# Films that contain scandium: mean nearest-neighbour distance, band gap, electron affinity and ionisation energy

This entry collects mean nearest-neighbour distance, band gap, electron affinity and ionisation energy for 6 films that contain scandium. None of the values is measured: I calculated all of them in VASP with PBE.

| crystal | crystal structure | film | mean nearest-neighbour distance (Å) | band gap (eV) | electron affinity (eV) | ionisation energy (eV) |
|---|---|---|---|---|---|---|
| ScAlO3(11-20) | R3c | 10.2 Å | 1.90 | 3.85 | 2.80 | 6.6 |
| YSc2AlIn2N6(110) | – | 10 Å, Al at the surface | 2.12 | 0.52 | 3.92 | 4.4 |
| ScAlN2(11-20) | P3m1 | 8.4 Å | 1.91 | 2.09 | 2.16 | 4.3 |
| Sc4InN5(010) | Immm | 6.8 Å | 2.22 | 0.72 | 3.10 | 3.8 |
| ScAlInN3(100) | – | 10 Å, Sc at the surface | 1.98 | 1.40 | 2.06 | 3.5 |
| Sc2AlN3(001) | – | 13 Å, Sc at the surface | 2.08 | 0.15 | 2.91 | 3.1 |

I find the largest band gap for ScAlO3(11-20) and the smallest for Sc2AlN3(001), at 3.85 eV and 0.15 eV respectively. Where one crystal has a larger mean nearest-neighbour distance than another, its band gap is usually smaller. Compare Sc4InN5(010) and Sc2AlN3(001). Although the mean nearest-neighbour distance of Sc4InN5(010) (2.22 Å) is larger than that of Sc2AlN3(001) (2.08 Å), the band gap of Sc4InN5(010) (0.72 eV) is larger than that of Sc2AlN3(001) (0.15 eV).